Here we look at 6 crystals of space group R-3c. Their band gap and effective electron mass, given in the table, come from calculations with r2SCAN carried out in Quantum ESPRESSO. The crystal structures used here had been relaxed beforehand with another method, PBEsol. Only the mean atomic mass does not stem from the calculations, since the formula already determines it.

```
crystal  mean atomic mass (u)  band gap (eV)  electron mass (mₑ)
TaCuO3                  58.50          0.765               0.569
CdCO3                   34.48          3.252               0.543
ZnCO3                   25.08          4.415               0.672
LaAlO3                  42.78          4.571               0.620
Sc2O3                   27.58          4.892               1.672
YAlO3                   32.78          5.803               1.061
```

There is a general tendency for the effective electron mass to be larger in crystals whose band gap is larger, even if not every pair follows it. One exception is CdCO3 compared with TaCuO3. Its band gap of 3.252 eV exceeds the 0.765 eV of TaCuO3, while its effective electron mass of 0.543 mₑ is smaller than the 0.569 mₑ of TaCuO3. Of all the crystals in the table, Sc2O3 has the largest effective electron mass, 1.672 mₑ, and CdCO3 the smallest, 0.543 mₑ.